Films that contain selenium: minimum direct gap and electron affinity

We report the minimum direct gap and electron affinity of 10 films that contain selenium, calculated at the PBEsol level with GPAW 26.7.0.

```
crystal           crystal structure    film  minimum direct gap (eV)  electron affinity (eV)
SnSeS(110)                     Imma  10.6 Å                     0.52                     5.3
Zn2TeSe(11-20)                 P3m1   8.3 Å                     1.96                     3.6
GeSnTeSe(010)                   R3m   6.3 Å                     0.56                     4.2
BaSeO3(010)                  P2_1/m   8.5 Å                     3.51                     2.5
Zn4Te2SeS(11-20)               P3m1   4.1 Å                     2.83                     3.0
ZnCd2SeS2(100)                 Imm2   6.1 Å                     1.79                     4.0
MgGeSe3(11-20)                  R3c   6.6 Å                     1.22                     4.7
CdPbTeSe(11-20)                P3m1   4.6 Å                     2.21                     3.3
Pb5SeS4(010)                   Immm   8.9 Å                     0.76                     3.7
MgHg2SeS2(100)                I-4m2   8.4 Å                     1.07                     4.6
```

Crystals with a larger electron affinity tend to have a smaller minimum direct gap. Compared with GeSnTeSe(010), MgGeSe3(11-20) has a larger electron affinity (4.7 eV versus 4.2 eV) and yet a larger minimum direct gap (1.22 eV versus 0.56 eV). Electron affinities range from 2.5 eV for BaSeO3(010) to 5.3 eV for SnSeS(110).